Mean nearest-neighbour distance and Fermi velocity of crystals that contain bismuth

VASP calculations at the r2SCAN level supplied the mean nearest-neighbour distance and Fermi velocity of the 11 crystals that contain bismuth collected here.

```
crystal           mean nearest-neighbour distance (Å)  mean Fermi velocity (×10⁵ m/s)
CaPbBi2 (P4/mmm)                                3.463                           7.362
ThBi (CsCl type)                                3.412                           4.027
AgBi3 (Cmmm)                                    3.312                           8.297
Mg2Bi (I4/mmm)                                  3.237                          10.251
GaBi (R-3m)                                     3.230                          11.803
InBi (NiAs type)                                3.143                           8.415
AuBi2 (fluorite)                                3.042                          13.226
AuBiTeSe (R3m)                                  2.918                           6.972
AuBiSe2 (R-3m)                                  2.862                           6.077
Ni2AuBi (F-43m)                                 2.777                           3.763
NiAuSnBi (P3m1)                                 2.664                           7.642
```

Knowing the Fermi velocity of a crystal here says little about its mean nearest-neighbour distance. Of all the crystals listed, CaPbBi2 has the largest mean nearest-neighbour distance (3.463 Å) and NiAuSnBi the smallest mean nearest-neighbour distance (2.664 Å).